The table lists the elastic constant C12 and band gap of 12 crystals with the half-Heusler structure. All values were calculated with WC in GPAW.

| crystal | C12 (GPa) | band gap (eV) |
|---|---|---|
| ZrCoP | 115.1 | 1.303 |
| ScPdP | 114.2 | 0.607 |
| ScPdAs | 102.5 | 0.491 |
| ZrCoAs | 101.8 | 1.230 |
| HfNiGe | 101.8 | 0.598 |
| HfInAu | 98.3 | 0.357 |
| TiInAu | 98.0 | 0.429 |
| ScNiP | 93.6 | 0.592 |
| HfNiSn | 79.1 | 0.392 |
| ZrNiSn | 73.6 | 0.508 |
| ScNiSb | 64.1 | 0.269 |
| ScNiBi | 57.8 | 0.178 |

In general, a higher elastic constant C12 goes with a larger band gap, with some exceptions. The tendency does not hold for HfInAu and ZrNiSn. Although the elastic constant C12 of HfInAu is higher (98.3 GPa against 73.6 GPa), its band gap is smaller (0.357 eV against 0.508 eV).

ScPdAs and ZrCoAs are close in elastic constant C12 (102.5 GPa, 101.8 GPa) but not in band gap (0.491 eV, 1.230 eV). At 115.1 GPa, the elastic constant C12 of ZrCoP is the highest in the set. The elastic constant C12 of ScNiBi is the lowest, at 57.8 GPa. For the 6 crystals that contain nickel, the mean elastic constant C12 is 78.3 GPa, against 105.0 GPa for the rest.